### Screening of crystals of space group P-3m1: volume per atom, elastic constant C12 and shear modulus

This table reports calculated volume per atom, elastic constant C12 and shear modulus for 11 crystals of space group P-3m1. All values come from WC calculations performed in SIESTA.

```
crystal    volume per atom (Å³)  C12 (GPa)  shear modulus (GPa)
CdPb2Te3                 31.509       33.4                   20
GeSn                     29.419       36.8                   22
CaMg2Bi2                 29.935       26.7                   24
CaMg2Sb2                 28.138       28.6                   28
Cd2PbSe2S                23.650       48.4                   31
Sn3Te2S                  28.977       26.9                   31
CuPtSn2                  19.566      102.9                   35
CaMg2As2                 23.221       36.4                   38
Mg3SeO2                  13.030       96.5                   50
CaMg2N2                  13.218       60.7                   75
YIn2N3                   13.338      105.6                   98
```

YIn2N3 shows the highest elastic constant C12 in the set, 105.6 GPa, while the lowest elastic constant C12, 26.7 GPa, is found for CaMg2Bi2. In the majority of cases, the crystals of larger volume per atom are those of lower elastic constant C12. CdPb2Te3 and Sn3Te2S go against this tendency. CdPb2Te3 has the larger volume per atom of the two (31.509 Å³ against 28.977 Å³). Yet its elastic constant C12 is higher: 33.4 GPa against 26.9 GPa. In the sequence CaMg2As2 36.4 GPa, CaMg2Sb2 28.6 GPa, CaMg2Bi2 26.7 GPa, only one element changes, descending one group of the periodic table, and each step lowers the elastic constant C12. A comparison of Mg3SeO2 and CaMg2N2 shows that a nearly equal volume per atom (13.030 Å³, 13.218 Å³) can go with a clearly different elastic constant C12 (96.5 GPa, 60.7 GPa).